# Calculated mean nearest-neighbour distance and elastic constant C11 for crystals of four elements

This table covers mean nearest-neighbour distance and elastic constant C11 for 10 crystals of four elements. The numbers come from calculations. They were run in MACE 0.3.16 with MACE-MPA-0. A calculated result says nothing about synthesis. Some of these crystals have only been predicted.

```
crystal              mean nearest-neighbour distance (Å)  C11 (GPa)
Cs2LiGaI6 (P4/mmm)                                  3.10      26.38
HgSiAsN (P3m1)                                      2.04     137.16
SrZrNi2Sb2 (R3m)                                    2.65     135.47
NaSn2BiO6 (R3)                                      2.13     206.32
Cs2LiInI6 (P4/mmm)                                  3.16      29.90
Sr3Hf2NbO9 (P4/mmm)                                 2.23     335.78
ZnIn4CdO8 (F-43m)                                   2.15     178.01
Zr4ZnPbC2 (P-6m2)                                   2.50     219.81
Mg4PbBi2P2 (P4/mmm)                                 2.72      65.95
AlInSbP (P-4m2)                                     2.55      96.47
```

Compare the elastic constant C11 with the mean nearest-neighbour distance. Crystals with a higher elastic constant C11 mostly have a smaller mean nearest-neighbour distance. This is a tendency, not a rule. Sr3Hf2NbO9 and HgSiAsN break this trend. Sr3Hf2NbO9 has the higher elastic constant C11 of the two, 335.78 GPa against 137.16 GPa. Yet its mean nearest-neighbour distance is larger: 2.23 Å against 2.04 Å. A further exception follows. For Zr4ZnPbC2, the elastic constant C11 is 219.81 GPa. For ZnIn4CdO8, it is 178.01 GPa. So Zr4ZnPbC2 has the higher elastic constant C11. But the mean nearest-neighbour distance of Zr4ZnPbC2 is larger, at 2.50 Å against 2.15 Å for ZnIn4CdO8. Consider the crystals that contain oxygen. There are 3 of them. On average their elastic constant C11 is 240.04 GPa, against 101.59 GPa for the others. Sr3Hf2NbO9 has the highest elastic constant C11 in the table, at 335.78 GPa. Cs2LiGaI6 has the lowest, at 26.38 GPa.